### Surface energy, minimum direct gap and mean nearest-neighbour distance across a set of films with (11-20) faces that contain carbon

For 8 films with (11-20) faces that contain carbon, we collect here the surface energy, minimum direct gap and mean nearest-neighbour distance as calculated with LDA using GPAW.

| crystal | crystal structure | film | surface energy (J/m²) | minimum direct gap (eV) | mean nearest-neighbour distance (Å) |
|---|---|---|---|---|---|
| Y3C2Br(11-20) | P-3m1 | 7.2 Å | 1.6 | 0.45 | 2.36 |
| Si2Ge5C(11-20) | P3m1 | 9.4 Å | 0.9 | 0.28 | 2.19 |
| Si2GeSnC2(11-20) | P3m1 | 3.5 Å | 0.9 | 0.95 | 1.91 |
| Si3Ge2C(11-20) | P3m1 | 3.6 Å | 0.7 | 0.71 | 2.07 |
| Ge3C(11-20) | P3m1 | 7.2 Å | 0.7 | 0.52 | 2.11 |
| Si2GeC(11-20) | P3m1 | 3.4 Å | 0.6 | 0.65 | 1.97 |
| GeSn2C(11-20) | R3m | 5.8 Å | 0.5 | 0.40 | 2.17 |
| NaCNO(11-20) | R3m | 6.9 Å | 0.3 | 4.64 | 1.47 |

There is a general trend for the mean nearest-neighbour distance to be smaller where the minimum direct gap is larger. Not every crystal follows this pattern. Compare Y3C2Br(11-20) and Si2Ge5C(11-20), whose minimum direct gap values are 0.45 eV and 0.28 eV, respectively. Although the minimum direct gap of Y3C2Br(11-20) is larger, its mean nearest-neighbour distance (2.36 Å) is larger than that of Si2Ge5C(11-20) (2.19 Å).